The following table gives the band gap and density of 9 crystals of space group P6_3/mmc. Every value in it was calculated with r2SCAN+D3(BJ) in VASP.

```
crystal  band gap (eV)  density (g/cm³)
TiS2              0.00              3.2
NbS2              0.00              4.6
MoN               0.00              9.2
HfTe2             0.00              7.8
SnC               0.25              4.8
ZrS2              0.27              3.8
HfS2              0.42              6.1
GaTe              0.51              5.4
AgCl              1.74              4.8
```

Knowing the density of a crystal in this table tells us little about its band gap.